Crystals of space group C2/m: density, mean nearest-neighbour distance and formation energy

Given: the density, mean nearest-neighbour distance and formation energy of 15 crystals of space group C2/m, as calculated with MACE-MPA-0 in MACE 0.3.16. The formula alone fixes the mean atomic mass, so it is not a result of the calculations.

\begin{tabular}{lrrrr}
\hline
crystal & density (g/cm³) & mean atomic mass (u) & mean nearest-neighbour distance (Å) & formation energy (eV/atom) \\
\hline
Al4Ir3 & 9.2 & 98 & 2.5213 & -0.49 \\
Al5Ir & 6.0 & 55 & 2.6602 & -0.28 \\
AlNi & 5.8 & 43 & 2.4686 & -0.48 \\
Cu2P2O7 & 3.8 & 27 & 1.6112 & -1.75 \\
Sc3AlN4 & 4.2 & 27 & 2.1739 & -1.71 \\
MnFe2CoNi2Pt2 & 11.7 & 92 & 2.6227 & -0.12 \\
W6C5 & 15.6 & 106 & 2.0720 & 0.11 \\
Mg2ZnCd3O6 & 6.5 & 46 & 2.2180 & -1.72 \\
Na2RuO3 & 4.6 & 33 & 2.1380 & -1.44 \\
Ta3WC4 & 14.6 & 97 & 2.1919 & -0.44 \\
Sc3In2N5 & 6.0 & 43 & 2.2546 & -1.05 \\
La2Ta2O9 & 6.6 & 60 & 2.0201 & -3.06 \\
Al3Cu2AgO6 & 5.3 & 34 & 1.9123 & -2.16 \\
CoCu2Ag & 9.1 & 73 & 2.5903 & 0.25 \\
ZrMo2N3 & 8.0 & 54 & 2.1502 & -0.70 \\
\hline
\end{tabular}

Crystals with a larger mean nearest-neighbour distance mostly have a higher formation energy. Compare Sc3In2N5 and W6C5: Sc3In2N5 has the larger mean nearest-neighbour distance (2.2546 Å, 2.0720 Å), but the lower formation energy (-1.05 eV/atom, 0.11 eV/atom). Compare Mg2ZnCd3O6 with ZrMo2N3 as well. The mean nearest-neighbour distance of Mg2ZnCd3O6 is larger (2.2180 Å versus 2.1502 Å), while its formation energy is lower (-1.72 eV/atom versus -0.70 eV/atom), which is another exception.